Listed here are 8 crystals of space group F-43m together with their formation energy, Young's modulus, bulk modulus and mean nearest-neighbour distance, each obtained from a PET-MAD-S 1.6 calculation in UPET 0.3.1.

```
crystal      formation energy (eV/atom)  Young's modulus (GPa)  bulk modulus (GPa)  mean nearest-neighbour distance (Å)
BaLi4La                            0.09                  13.38               14.05                                3.320
NaInGeF6                          -2.62                  35.76               34.75                                1.993
Ta4InTe4Se4                       -0.67                  39.05               53.01                                2.605
LiMgAgSn                          -0.27                  48.20               55.70                                2.891
BaLaCd4                           -0.33                  58.05               41.80                                3.237
Li2ZnAl                           -0.24                  96.36               43.01                                2.675
Al2AsP                            -0.67                 108.48               72.69                                2.400
HfTiAl4                           -0.44                 222.85              110.34                                2.738
```

Crystals with a higher formation energy tend to have a larger mean nearest-neighbour distance as well, though the trend is not strict. Among the crystals that break the pattern are Li2ZnAl and BaLaCd4, where a higher formation energy for Li2ZnAl (-0.24 eV/atom against -0.33 eV/atom) goes with a smaller mean nearest-neighbour distance (2.675 Å against 3.237 Å). At 3.320 Å, the mean nearest-neighbour distance of BaLi4La is the largest listed, whereas that of NaInGeF6, at 1.993 Å, is the smallest.